Below are the surface energy, ionisation energy and electron affinity of 11 films with (100) faces, all computed with r2SCAN using VASP 6.6.1.

```
crystal         crystal structure    film  surface energy (J/m²)  ionisation energy (eV)  electron affinity (eV)
ZnCdHgTe3(100)               Imm2   4.5 Å                   0.20                    5.37                     3.5
SrCaSb(100)                I4/mmm   4.8 Å                   0.55                    2.57                     2.2
SnSiO4(100)               P-42_1m   4.5 Å                   0.57                    8.34                     5.0
Cs2S3(100)                 Cmc2_1  15.1 Å                   0.20                    4.28                     2.5
In5As4P(100)                I-4m2   8.6 Å                   0.59                    5.18                     4.0
NaBF4(100)                   Cmcm  10.2 Å                   0.16                    9.95                     1.0
SrBiIO2(100)                 Cmcm  11.7 Å                   0.88                    6.24                     4.2
Li2GePbS4(100)              I-42m   9.7 Å                   0.46                    6.46                     4.2
KH2N(100)                P4_2/ncm   7.4 Å                   0.16                    3.42                     0.9
HfTiO4(100)                  Pmma   7.8 Å                   0.96                    7.05                     4.2
Mg5Te3Se2(100)               C2/m   9.2 Å                   0.35                    5.43                     3.3
```

Where the electron affinity is larger, the surface energy is usually higher too. One exception is ZnCdHgTe3(100) compared with SrCaSb(100): a larger electron affinity (3.5 eV against 2.2 eV), but a lower surface energy (0.20 J/m² against 0.55 J/m²). Of the crystals, 3 contain oxygen. Their mean surface energy is 0.80 J/m², against 0.33 J/m² for the others.